Runs with PBEsol in VASP 6.6.1 give the formation energy and mean nearest-neighbour distance of 14 crystals of space group Imma shown below.

| crystal | formation energy (eV/atom) | mean nearest-neighbour distance (Å) |
|---|---|---|
| ZrAlAu | -0.6091 | 2.778 |
| ZrAlPd | -0.7517 | 2.723 |
| TeSe | 0.0710 | 2.875 |
| TiMoN | -0.9768 | 2.024 |
| PtMoS4 | -0.3899 | 2.396 |
| Cd2SiO4 | -1.7141 | 1.918 |
| SiGeSn | 0.1096 | 2.490 |
| LaZn2 | -0.3510 | 2.759 |
| ScAlO3 | -3.3205 | 1.915 |
| BaGe2SnO7 | -1.8601 | 1.979 |
| YAlIr | -0.8584 | 2.760 |
| PdPbO2 | -0.8817 | 2.103 |
| ZrTaC2 | -0.8310 | 2.252 |
| BaPbO3 | -1.7952 | 2.278 |

Crystals with a larger mean nearest-neighbour distance tend to have a higher formation energy as well. Not every pair follows the rule. The mean nearest-neighbour distance of ZrAlAu is larger than that of SiGeSn, 2.778 Å against 2.490 Å, yet its formation energy, -0.6091 eV/atom, is lower than that of SiGeSn, 0.1096 eV/atom. The mean nearest-neighbour distance ranges from 1.915 Å for ScAlO3 to 2.875 Å for TeSe. Compare Cd2SiO4 and ScAlO3. Their mean nearest-neighbour distances nearly match at 1.918 Å and 1.915 Å, while their formation energies stand clearly apart at -1.7141 eV/atom and -3.3205 eV/atom.